The table below covers 14 point defects in crystals that contain tungsten. Its columns give the outward shift of the neighbours, maximum shift of a host atom and defect formation energy. None of these values was measured. They come from rev-vdW-DF2 calculations in VASP 6.6.1.

<table>
<tr><th>crystal</th><th>crystal structure</th><th>defect</th><th>mean outward shift of neighbours (Å)</th><th>max. shift of a host atom (Å)</th><th>defect formation energy (eV)</th></tr>
<tr><td>W3MoS8</td><td>Pmm2</td><td>W vacancy (site 3 of 3), cell of 23 atoms</td><td>0.0</td><td>0.08</td><td>6.2</td></tr>
<tr><td>W2SeS3</td><td>P3m1</td><td>W-on-Se antisite, cell of 24 atoms</td><td>-0.1</td><td>0.07</td><td>5.7</td></tr>
<tr><td>W2Se3S</td><td>P3m1</td><td>S-on-W antisite (next to 3 S and 3 Se), cell of 24 atoms</td><td>0.1</td><td>0.16</td><td>5.5</td></tr>
<tr><td>NbWMo2Se8</td><td>P-6m2</td><td>W-on-Se antisite (site 4 of 4), cell of 36 atoms</td><td>-0.2</td><td>0.21</td><td>5.3</td></tr>
<tr><td>W3MoSe4S4</td><td>Pmm2</td><td>Se-on-W antisite (site 3 of 3), cell of 24 atoms</td><td>0.1</td><td>0.22</td><td>5.1</td></tr>
<tr><td>WMo3Se8</td><td>Pmm2</td><td>Mo-on-Se antisite (site 1 of 4), cell of 24 atoms</td><td>-0.1</td><td>0.07</td><td>4.9</td></tr>
<tr><td>W3MoSe7S</td><td>P3m1</td><td>Se-on-W antisite (site 1 of 3), cell of 36 atoms</td><td>0.1</td><td>0.22</td><td>4.9</td></tr>
<tr><td>WMoTe2Se2</td><td>P3m1</td><td>Te-on-W antisite, cell of 24 atoms</td><td>0.2</td><td>0.56</td><td>3.5</td></tr>
<tr><td>TaWSe3S</td><td>P3m1</td><td>S vacancy, cell of 23 atoms</td><td>0.2</td><td>0.37</td><td>3.3</td></tr>
<tr><td>WMoTe3Se</td><td>Cm</td><td>Te vacancy (site 6 of 6), cell of 23 atoms</td><td>-0.1</td><td>0.09</td><td>2.8</td></tr>
<tr><td>NbWTeSe3</td><td>P3m1</td><td>Te vacancy, cell of 23 atoms</td><td>-0.1</td><td>0.15</td><td>2.6</td></tr>
<tr><td>NbWSe3S</td><td>P3m1</td><td>Se vacancy (site 1 of 3), cell of 23 atoms</td><td>0.1</td><td>0.37</td><td>2.2</td></tr>
<tr><td>NbWTe4</td><td>P-6m2</td><td>W-on-Nb antisite, cell of 24 atoms</td><td>-0.1</td><td>0.13</td><td>1.0</td></tr>
<tr><td>WMoSe4</td><td>Pmmn</td><td>Mo-on-W antisite, cell of 24 atoms</td><td>0.0</td><td>0.01</td><td>-0.4</td></tr>
</table>

- In most cases a larger maximum shift of a host atom goes with a larger outward shift of the neighbours.
- Compare the W-on-Se antisite in NbWMo2Se8 with the Mo-on-W antisite in WMoSe4. The maximum shift of a host atom is 0.21 Å for the W-on-Se antisite in NbWMo2Se8 and 0.01 Å for the Mo-on-W antisite in WMoSe4. By the tendency, you would expect the opposite of what we find: the outward shift of the neighbours of the W-on-Se antisite in NbWMo2Se8 is smaller, -0.2 Å against 0.0 Å.
- Of all crystals here, the Te-on-W antisite in WMoTe2Se2 has the largest maximum shift of a host atom: 0.56 Å. The Mo-on-W antisite in WMoSe4 has the smallest maximum shift of a host atom: 0.01 Å.